The table lists 16 crystals of three elements with their density and mean nearest-neighbour distance. We calculated these values with MACE-MPA-0, using MACE. Unlike the other columns, the mean atomic mass comes from the formula.

| crystal | structure | density (g/cm³) | mean nearest-neighbour distance (Å) | mean atomic mass (u) |
|---|---|---|---|---|
| TiSi3O8 | I-42d | 1.92 | 1.636 | 21.68 |
| RbMgF3 | cubic perovskite | 3.95 | 2.232 | 33.35 |
| Al2NiB6 | R-3m | 3.98 | 1.910 | 19.72 |
| LaFeS3 | R3m | 4.72 | 2.405 | 58.19 |
| Sc3GaN4 | C2/m | 4.90 | 2.206 | 32.58 |
| Zn2CuO3 | I-4m2 | 5.46 | 1.994 | 40.38 |
| In2PN | P-4m2 | 5.57 | 2.308 | 68.66 |
| Ge2TeSe | Pm | 5.58 | 2.698 | 87.96 |
| SnSiO4 | I4_1/a | 5.79 | 1.741 | 35.13 |
| Al2CoRu | P4mm | 7.02 | 2.533 | 53.49 |
| ScInCu2 | Heusler | 7.14 | 2.788 | 71.72 |
| Sn3Pb4Te7 | C2/m | 7.19 | 3.226 | 148.44 |
| HfTaO4 | Cmmm | 9.48 | 2.058 | 70.57 |
| Ta6WGe7 | C2/m | 11.88 | 2.624 | 127.00 |
| Ag3Au3Sn2 | P-6m2 | 12.20 | 2.985 | 143.99 |
| CoCuPt2 | Pmmm | 15.53 | 2.659 | 128.16 |

Sn3Pb4Te7 has the largest mean nearest-neighbour distance in the table, at 3.226 Å. TiSi3O8 has the smallest, at 1.636 Å. In most cases, the crystals with a larger mean nearest-neighbour distance also have a higher mean atomic mass. Al2CoRu and HfTaO4 run against this trend. Al2CoRu has the larger mean nearest-neighbour distance (2.533 Å against 2.058 Å). Yet its mean atomic mass is lower (53.49 u against 70.57 u).